## Calculated volume per atom and band gap of crystals of space group Amm2 that contain oxygen

The following 11 crystals of space group Amm2 that contain oxygen are shown with volume per atom and band gap. The calculations used PBE and were run in VASP 6.6.1.

```
crystal,volume per atom (Å³),band gap (eV)
Na2TaNbO6,17.121,3.7
Zr3SiO8,11.238,3.5
NaLaZr2O6,14.348,3.5
KLiH2O2,12.822,3.1
HfSnPb2O6,14.375,2.4
Sr2ScTaO6,13.688,1.6
CaZn2CdO4,15.466,0.9
Li2BiSbO6,15.664,0.5
Cu3AuO8,12.204,0.0
MgHgO2,13.333,0.0
CaSnSeO2,18.150,0.0
```

The volume per atom is largest for CaSnSeO2 (18.150 Å³) and smallest for Zr3SiO8 (11.238 Å³). In this table, the volume per atom does not clearly track the band gap.

Densities from PBE are usually slightly too low. This is because its volumes are slightly larger than measured.